PBE calculations in SIESTA 5.4.2 supplied the mean nearest-neighbour distance and ionisation energy of the 10 sheets that contain selenium in the following table.

```
crystal    mean nearest-neighbour distance (Å)  ionisation energy (eV)
Ta2NiSe5                                2.5044                   5.248
WMoSe4                                  2.5715                   5.378
WSeS                                    2.4815                   5.410
TiPtSe2S2                               2.4866                   5.539
ZrTiSe2S2                               2.5208                   5.552
PtSnSe4                                 2.5999                   5.558
Bi2TeSe2                                2.9912                   5.971
HfSn3Se8                                2.7363                   6.081
In2Se3                                  2.7575                   6.196
Y2Se3                                   2.8159                   6.593
```

On the whole, the ionisation energy is higher where the mean nearest-neighbour distance is larger. Ta2NiSe5 and WSeS do not fit the pattern. With 2.5044 Å, Ta2NiSe5 has a larger mean nearest-neighbour distance than WSeS with 2.4815 Å, yet the ionisation energy of Ta2NiSe5 (5.248 eV) is lower than that of WSeS (5.410 eV). Y2Se3 shows the highest ionisation energy in the table (6.593 eV), Ta2NiSe5 the lowest (5.248 eV).